A table of formation energy and minimum direct gap for crystals of three elements

For 11 crystals of three elements, the following table gives the formation energy and minimum direct gap as calculated with rev-vdW-DF2 in VASP.

| crystal | formation energy (eV/atom) | minimum direct gap (eV) |
|---|---|---|
| Ca2MgO3 (Immm) | -3.052 | 4.258 |
| LaScO3 (Pnma) | -3.790 | 3.917 |
| SiGeO4 (P-4m2) | -2.147 | 3.180 |
| CdSnCl4 (C2/m) | -1.168 | 3.148 |
| GaB2N3 (C2/m) | -0.746 | 2.448 |
| PbTiO3 (cubic perovskite) | -2.534 | 1.631 |
| Zn3Se2S (P4/nmm) | -0.554 | 1.568 |
| Ge3PbS4 (Pm) | -0.441 | 1.197 |
| Mo2TeSe3 (Imm2) | -0.563 | 0.935 |
| Bi2TeS2 (I4_1md) | -0.149 | 0.911 |
| Pb4SeS3 (P4/mmm) | -0.631 | 0.282 |

Looking down the minimum direct gap column, the largest value belongs to Ca2MgO3 (4.258 eV) and the smallest to Pb4SeS3 (0.282 eV). A higher formation energy mostly goes with a smaller minimum direct gap in this table, although the trend is not strict. Not every crystal fits, though. Ge3PbS4 has a higher formation energy than Pb4SeS3 (-0.441 eV/atom against -0.631 eV/atom), yet a larger minimum direct gap (1.197 eV against 0.282 eV). Taking the 4 crystals that contain sulfur on their own, their minimum direct gap averages 0.990 eV. For the remaining crystals the mean is 2.788 eV.